**Calculated bulk modulus, density and elastic constant C33 for crystals of space group P4/nmm**

Here are the bulk modulus, density and elastic constant C33 for 15 crystals of space group P4/nmm. All values were calculated with PET-OMat-S, using UPET 0.3.1.

```json
[
  {"crystal": "Co2Sb", "bulk modulus (GPa)": 98.2, "density (g/cm³)": 9.05, "C33 (GPa)": 179.27},
  {"crystal": "LiMgSb", "bulk modulus (GPa)": 40.6, "density (g/cm³)": 3.92, "C33 (GPa)": 67.23},
  {"crystal": "MoSiGe", "bulk modulus (GPa)": 166.9, "density (g/cm³)": 7.51, "C33 (GPa)": 315.23},
  {"crystal": "NiPd", "bulk modulus (GPa)": 178.9, "density (g/cm³)": 10.46, "C33 (GPa)": 207.08},
  {"crystal": "ThAl2Au2", "bulk modulus (GPa)": 113.0, "density (g/cm³)": 11.08, "C33 (GPa)": 166.60},
  {"crystal": "NaScInHg", "bulk modulus (GPa)": 45.3, "density (g/cm³)": 6.84, "C33 (GPa)": 56.21},
  {"crystal": "YMnGa", "bulk modulus (GPa)": 63.4, "density (g/cm³)": 5.98, "C33 (GPa)": 79.54},
  {"crystal": "Cu3Mo2", "bulk modulus (GPa)": 176.1, "density (g/cm³)": 9.46, "C33 (GPa)": 200.33},
  {"crystal": "LiMgAs", "bulk modulus (GPa)": 52.1, "density (g/cm³)": 3.34, "C33 (GPa)": 95.45},
  {"crystal": "SrGa2CdPd", "bulk modulus (GPa)": 56.5, "density (g/cm³)": 6.59, "C33 (GPa)": 79.60},
  {"crystal": "MgScBiSb", "bulk modulus (GPa)": 49.5, "density (g/cm³)": 6.56, "C33 (GPa)": 81.43},
  {"crystal": "HfNbN", "bulk modulus (GPa)": 209.6, "density (g/cm³)": 11.09, "C33 (GPa)": 365.93},
  {"crystal": "AlFe2Co4Ge", "bulk modulus (GPa)": 188.4, "density (g/cm³)": 7.95, "C33 (GPa)": 248.18},
  {"crystal": "LaPdSb2", "bulk modulus (GPa)": 61.6, "density (g/cm³)": 7.81, "C33 (GPa)": 89.58},
  {"crystal": "MnZnGe", "bulk modulus (GPa)": 107.3, "density (g/cm³)": 7.20, "C33 (GPa)": 223.99}
]
```

On the whole, the bulk modulus tends to be higher where the elastic constant C33 is higher. Compare LiMgAs and YMnGa: the elastic constant C33 is higher for LiMgAs (95.45 GPa, against 79.54 GPa), but the bulk modulus is lower (52.1 GPa, against 63.4 GPa). The 3 crystals that contain germanium have a mean elastic constant C33 of 262.47 GPa, the others one of 139.02 GPa. Of all the crystals here, HfNbN has the highest elastic constant C33 (365.93 GPa), while NaScInHg has the lowest (56.21 GPa).